Table of effective hole mass and band gap: crystals of space group P3m1 that contain oxygen

This memo covers 6 crystals of space group P3m1 that contain oxygen. Their effective hole mass and band gap were calculated with SIESTA 5.4.2 using AM05, and the results are tabulated below. Before these calculations, all structures had been relaxed using PBE. Unlike the other columns, the mean atomic mass is fixed by the formula and not calculated.

```
crystal    hole mass (mₑ)  band gap (eV)  mean atomic mass (u)
Zn3GeO4             2.220            0.6                    42
MgNiO2              1.612            0.3                    29
La2LuYO6            1.095            4.0                    64
MgZn5O6             0.637            1.2                    37
MgZn4CdO6           0.598            0.5                    41
MgZnCd2O4           0.335            0.4                    47
```

For this set of crystals, knowing the effective hole mass gives little guide to the mean atomic mass.

Whether each of these crystals can actually be prepared is not shown by such calculations, and some of them are purely hypothetical.